## Computed volume per atom and elastic constant C11 of crystals that contain tellurium

We calculated volume per atom and elastic constant C11 for 6 crystals that contain tellurium with SevenNet-0 in SevenNet, and the results are collected in the table below. The average atomic mass needs no calculation of this kind, since the formula fixes it.

| crystal | structure | volume per atom (Å³) | mean atomic mass (u) | C11 (GPa) |
|---|---|---|---|---|
| Pt8Bi2Te | P4/mmm | 18.84 | 191 | 168 |
| MnCuTe2 | R-3m | 21.80 | 93 | 94 |
| BeTe | wurtzite | 22.80 | 68 | 79 |
| Sn3TeSe2 | P-3m1 | 29.36 | 107 | 65 |
| V4AlTe8 | F-43m | 27.48 | 96 | 32 |
| V4GaTe8 | F-43m | 27.45 | 100 | 24 |

The highest elastic constant C11 in the table belongs to Pt8Bi2Te, at 168 GPa, and the lowest to V4GaTe8, at 24 GPa. In most cases a higher elastic constant C11 goes along with a smaller volume per atom. The trend breaks for Sn3TeSe2 and V4GaTe8. With 65 GPa against 24 GPa, the elastic constant C11 of Sn3TeSe2 is higher, while its volume per atom of 29.36 Å³ is larger than the 27.45 Å³ of V4GaTe8.